## Crystals of space group C2/c: maximum atomic spin moment and formation energy

Below are calculated values of the maximum atomic spin moment and formation energy for 10 crystals of space group C2/c. The method throughout was r2SCAN, run in VASP 6.6.1.

| crystal | max. spin moment of an atom (μB) | formation energy (eV/atom) |
|---|---|---|
| Mn2CrO4 | 4.369 | -2.23 |
| Sr2MnO3 | 4.275 | -2.63 |
| NaFeSn2O6 | 4.122 | -1.72 |
| Mn5Ge2 | 3.723 | -0.08 |
| VZnF5 | 1.872 | -2.95 |
| NbVO4 | 1.766 | -2.79 |
| NiPd3 | 1.144 | 0.00 |
| LuTiSi2O7 | 0.899 | -3.27 |
| Ga2Co3GeSn | 0.860 | -0.06 |
| CuSi2SnO6 | 0.687 | -2.19 |

Formation energy and maximum atomic spin moment do not appear to be connected in any clear way across these crystals. Nearly matching formation energy values, -2.23 eV/atom for Mn2CrO4 and -2.19 eV/atom for CuSi2SnO6, sit alongside a clear difference in maximum atomic spin moment, 4.369 μB against 0.687 μB.